The table below lists 10 crystals of space group Imm2 that contain oxygen with their formation energy, band gap and volume per atom, all calculated with LDA in CP2K.

| crystal | formation energy (eV/atom) | band gap (eV) | volume per atom (Å³) |
|---|---|---|---|
| SiGeSn2O8 | -2.110 | 1.94 | 10.0 |
| Mg2Cd3O5 | -1.724 | 0.40 | 14.0 |
| ZnCdSn2O4 | -1.171 | 0.76 | 16.0 |
| Mg2Cu3O5 | -1.402 | 0.00 | 11.2 |
| Ca3ZnO4 | -2.697 | 2.28 | 14.6 |
| Mg2Hg3O5 | -1.297 | 0.22 | 14.3 |
| ZrSiGeSnO8 | -2.537 | 2.12 | 10.2 |
| Zr2SiGeO8 | -2.989 | 2.34 | 10.4 |
| Cs3KAg4O4 | -0.876 | 1.49 | 24.2 |
| CsK3Ag4O4 | -0.884 | 1.48 | 21.8 |

For the volume per atom, the two extremes are Cs3KAg4O4, at 24.2 Å³, and SiGeSn2O8, at 10.0 Å³. Crystals with a larger volume per atom mostly have a higher formation energy as well, although this is a tendency rather than a strict rule. An exception appears with Ca3ZnO4 and Mg2Cu3O5. The formation energy of Ca3ZnO4 is lower (-2.697 eV/atom, against -1.402 eV/atom for Mg2Cu3O5), even though Ca3ZnO4 has the larger volume per atom (14.6 Å³, against 11.2 Å³). A similar case involves Zr2SiGeO8 and SiGeSn2O8. Comparing the two, Zr2SiGeO8 has the larger volume per atom at 10.4 Å³, whereas SiGeSn2O8 has 10.0 Å³. Even so, the formation energy of Zr2SiGeO8 is lower than that of SiGeSn2O8, -2.989 eV/atom against -2.110 eV/atom. If we separate out the 3 crystals that contain germanium, their volume per atom averages 10.2 Å³. For the rest, the average is 16.6 Å³. One known feature of LDA is that its volumes are usually slightly smaller than measured. The densities are therefore slightly too high.